## Lattice parameter c, minimum optical phonon frequency and maximum zone-centre phonon frequency without LO shift of crystals with the wurtzite structure

This table contains 9 crystals with the wurtzite structure with their lattice parameter c, minimum optical phonon frequency and maximum zone-centre phonon frequency without LO shift, calculated with MACE-MPA-0+D3(BJ) in MACE. The mean atomic mass is not a calculated result. It follows from the chemical formula.

<table>
<tr><th>crystal</th><th>c (Å)</th><th>min. optical phonon at Γ (cm⁻¹)</th><th>mean atomic mass (u)</th><th>max. phonon at Γ, no LO shift (cm⁻¹)</th></tr>
<tr><td>AgCl</td><td>6.9100</td><td>10</td><td>72</td><td>217</td></tr>
<tr><td>AuI</td><td>7.1736</td><td>20</td><td>162</td><td>112</td></tr>
<tr><td>LiI</td><td>7.2822</td><td>28</td><td>67</td><td>315</td></tr>
<tr><td>CdSe</td><td>7.0929</td><td>30</td><td>96</td><td>175</td></tr>
<tr><td>InSb</td><td>7.5190</td><td>32</td><td>118</td><td>182</td></tr>
<tr><td>CuI</td><td>6.9664</td><td>34</td><td>95</td><td>152</td></tr>
<tr><td>GaSb</td><td>7.0570</td><td>45</td><td>96</td><td>214</td></tr>
<tr><td>AlSb</td><td>7.0848</td><td>52</td><td>74</td><td>294</td></tr>
<tr><td>GaN</td><td>5.2105</td><td>134</td><td>42</td><td>671</td></tr>
</table>

Maximum zone-centre phonon frequency without LO shift: maximum 671 cm⁻¹ for GaN, minimum 112 cm⁻¹ for AuI. The data show a general tendency for maximum zone-centre phonon frequency without LO shift to fall as mean atomic mass rises. The tendency does not hold for InSb compared with CuI. Although InSb has the higher mean atomic mass (118 u, against 95 u for CuI), its maximum zone-centre phonon frequency without LO shift of 182 cm⁻¹ is higher than the 152 cm⁻¹ of CuI. The series AlSb 294 cm⁻¹, GaSb 214 cm⁻¹, InSb 182 cm⁻¹ differs in a single element, taken from successive rows of one group. Maximum zone-centre phonon frequency without LO shift decreases throughout.